Mean nearest-neighbour distance and density for a set of crystals that contain nickel

Calculations with MACE-MPA-0, performed in MACE, provide the mean nearest-neighbour distance and density of the 12 crystals that contain nickel gathered in the following table.

| crystal | structure | mean nearest-neighbour distance (Å) | density (g/cm³) |
|---|---|---|---|
| BaNiO3 | P6_3mc | 2.0841 | 5.93 |
| Co7Ni2 | P-31m | 2.4737 | 8.94 |
| NiCuPdSn | F-43m | 2.6694 | 9.85 |
| TiTaNi4 | F-43m | 2.5202 | 10.01 |
| NiCu9Pt2 | P4/mmm | 2.5767 | 11.24 |
| LuNi2B2C | I4/mmm | 1.8411 | 8.58 |
| HfNi2Sb | P6_3/mmc | 2.5836 | 10.91 |
| NiF2 | rutile | 2.0170 | 4.72 |
| ThNi5 | P6/mmm | 2.5198 | 10.33 |
| In2CoNi | P4/mmm | 2.7169 | 9.34 |
| Mn3Co3Ni4 | P4mm | 2.5077 | 8.34 |
| Fe3NiB2 | Fmm2 | 2.1456 | 7.65 |

At one end of the range stands In2CoNi, with a mean nearest-neighbour distance of 2.7169 Å, and at the other LuNi2B2C, with 1.8411 Å. In most cases, a crystal with a higher density than another also has a larger mean nearest-neighbour distance. An example of an exception is provided by NiCu9Pt2 and In2CoNi. The density is higher for NiCu9Pt2 (11.24 g/cm³) than for In2CoNi (9.34 g/cm³), but the mean nearest-neighbour distance is smaller for NiCu9Pt2, at 2.5767 Å against 2.7169 Å.